### Results for point defects in crystals that contain germanium: maximum atomic spin moment and change in volume per atom

For 10 point defects in crystals that contain germanium, the maximum atomic spin moment and change in volume per atom were calculated with PBEsol using Quantum ESPRESSO 7.5, and the results are given below.

```
crystal     crystal structure                      defect  max. spin moment of an atom (μB)  change in volume (%)
Hf2GeO6                  C222  Al-doped, cell of 36 atoms                               0.2                   0.3
Ti3GeO8                  C222                     4.17% N                               0.5                   0.4
MnCo2Ge               Heusler                     12.5% V                               3.0                   0.5
Si3GeO8                  C2/m                     4.17% N                               0.5                   0.6
ZnCdSiGeO6                 R3  Al-doped, cell of 40 atoms                               0.1                   0.6
SiGeO4                 Pmn2_1                     6.25% N                               0.6                   0.8
HfGe3O8                  Cmmm                     6.25% N                               0.7                   0.8
GeO2                 P4_12_12                    12.5% Ga                               0.2                   1.5
Si2GeN4                    Cc  Al-doped, cell of 28 atoms                               0.1                   1.5
Cu2GeO4              I4_1/amd  Sb-doped, cell of 28 atoms                               0.5                   3.1
```

Of all entries, the change in volume per atom of Sb-doped Cu2GeO4 was largest (3.1 %), and that of Al-doped Hf2GeO6 was smallest (0.3 %). The change in volume per atom showed no clear dependence on maximum atomic spin moment across the table.